## Crystals of space group P312: shear modulus, density, Debye temperature and lattice parameter a

The table below lists the shear modulus, density, Debye temperature and lattice parameter a of 8 crystals of space group P312. All values were calculated with MACE-MPA-0 in MACE.

| crystal | shear modulus (GPa) | density (g/cm³) | elastic Debye temperature (K) | a (Å) |
|---|---|---|---|---|
| TaPbAsO6 | 41.75 | 7.2 | 330 | 5.2152 |
| CaZrMoO6 | 38.62 | 4.2 | 416 | 5.3801 |
| NbPbAsO6 | 38.33 | 6.1 | 345 | 5.2286 |
| Al7Ir3WMo | 68.61 | 9.9 | 360 | 4.9229 |
| Al7Rh3WMo | 65.64 | 7.3 | 407 | 4.9338 |
| SrNbAsO6 | 40.10 | 4.6 | 407 | 5.1889 |
| BaNbAsO6 | 38.27 | 4.8 | 378 | 5.2300 |
| CaNbAsO6 | 46.77 | 4.3 | 466 | 5.1443 |

By and large, the Debye temperature and the density move in opposite directions here: where the Debye temperature is higher, the density is usually lower. A case that breaks the pattern is Al7Ir3WMo. Its Debye temperature of 360 K is higher than the 330 K of TaPbAsO6, and yet its density, at 9.9 g/cm³, is higher than the 7.2 g/cm³ of TaPbAsO6.